# Calculated Fermi velocity, density of states near the Fermi level and maximum atomic spin moment of crystals of the Cu3Au type

Calculated values (LDA, VASP 6.6.1) of the Fermi velocity, density of states near the Fermi level and maximum atomic spin moment are tabulated for 11 crystals of the Cu3Au type. The column of mean atomic mass was obtained from the formula alone.

```
crystal,mean atomic mass (u),mean Fermi velocity (×10⁵ m/s),DOS within 0.2 eV of the Fermi level (states/eV per atom),max. spin moment of an atom (μB)
Ce3In,133.80,1.265,3.48,0.269
Ce3Sn,134.77,1.328,3.28,0.368
Fe3Ge,60.04,1.808,1.17,1.923
Mn3Ge,59.36,1.989,1.15,1.527
Ni3Au,93.26,2.170,1.70,0.496
CoNi3,58.75,2.222,1.48,1.577
Ni3Pt,92.79,2.407,1.76,0.531
ZnFe3,58.23,2.678,0.99,1.906
Fe3W,87.84,2.794,1.36,0.000
NiPt3,160.98,3.024,1.63,0.478
FePt3,160.27,3.024,1.30,2.999
```

The maximum atomic spin moment and the density of states near the Fermi level tend to move in opposite directions. An exception is Ni3Pt: its maximum atomic spin moment is larger than that of Fe3W (0.531 μB against 0.000 μB), yet its density of states near the Fermi level is higher (1.76 states/eV per atom against 1.36 states/eV per atom). Split by whether they contain iron, the crystals give mean maximum atomic spin moments of 1.707 μB (4 crystals) and 0.749 μB (the rest). FePt3 has the largest maximum atomic spin moment (2.999 μB) and Fe3W the smallest maximum atomic spin moment (0.000 μB).